Calculations with PBE in the unnamed plane-wave code give the maximum atomic spin moment and maximum gap near the Fermi level for each of the 9 barium vacancies in the table.

```
crystal,crystal structure,defect,max. spin moment of an atom (μB),max. gap near the Fermi level (eV)
BaLiF3,cubic perovskite,"Ba vacancy, cell of 39 atoms",0.08,7.2
Ba2LaTaO6,R-3,"Ba vacancy, cell of 29 atoms",0.19,3.8
BaLi2GeS4,I-42m,"Ba vacancy, cell of 31 atoms",0.12,2.3
Ba2CaMoO6,I4/m,"Ba vacancy, cell of 39 atoms",0.14,2.2
Ba2NaCu2AgO4,P-1,"Ba vacancy, cell of 29 atoms",0.24,1.8
BaS2,C2/c,"Ba vacancy, cell of 23 atoms",0.10,1.4
Ba2TiPbO6,P4mm,"Ba vacancy, cell of 29 atoms",0.18,0.8
Ba2MnO3,C2/c,"Ba vacancy (site 1 of 2), cell of 23 atoms",3.50,0.3
Ba2Sr2RuMoO8,Amm2,"Ba vacancy (site 1 of 2), cell of 27 atoms",0.66,0.3
```

Averaged over the 6 crystals that contain oxygen, the maximum gap near the Fermi level comes to 1.5 eV, compared with 3.6 eV for the rest. Crystals with a larger maximum atomic spin moment tend to have a smaller maximum gap near the Fermi level, though not without exception. An exception can be seen in the Ba vacancy in Ba2LaTaO6 and the Ba vacancy in BaS2. With a maximum atomic spin moment of 0.19 μB against 0.10 μB, the Ba vacancy in Ba2LaTaO6 has the larger maximum atomic spin moment, and still its maximum gap near the Fermi level is larger: 3.8 eV against 1.4 eV for the Ba vacancy in BaS2.